### Crystals of space group Pm-3m that contain oxygen: calculated elastic constant C44, mean nearest-neighbour distance, Debye temperature and elastic constant C12

Listed below are the elastic constant C44, mean nearest-neighbour distance, Debye temperature and elastic constant C12 of 9 crystals of space group Pm-3m that contain oxygen, as calculated using PBEsol and the unnamed code.

| crystal | C44 (GPa) | mean nearest-neighbour distance (Å) | elastic Debye temperature (K) | C12 (GPa) |
|---|---|---|---|---|
| Sc3AlO | 73 | 2.348 | 577.2 | 65 |
| TaO | 145 | 2.096 | 527.9 | 115 |
| Y3ScO | 52 | 2.599 | 295.4 | 63 |
| La3GaO | 30 | 2.675 | 268.1 | 40 |
| La3ScO | 37 | 2.726 | 261.3 | 42 |
| Y3InO | 53 | 2.555 | 347.9 | 54 |
| Y3MgO | 55 | 2.587 | 387.5 | 44 |
| La3MgO | 33 | 2.731 | 270.1 | 37 |
| NbO | 123 | 2.096 | 671.0 | 103 |

The data indicate an inverse tendency: where the elastic constant C12 is higher, the mean nearest-neighbour distance is mostly smaller. Not all crystals follow this pattern. The elastic constant C12 is higher for Y3ScO (63 GPa) than for Y3InO (54 GPa), whereas the mean nearest-neighbour distance of Y3ScO (2.599 Å) is larger than that of Y3InO (2.555 Å).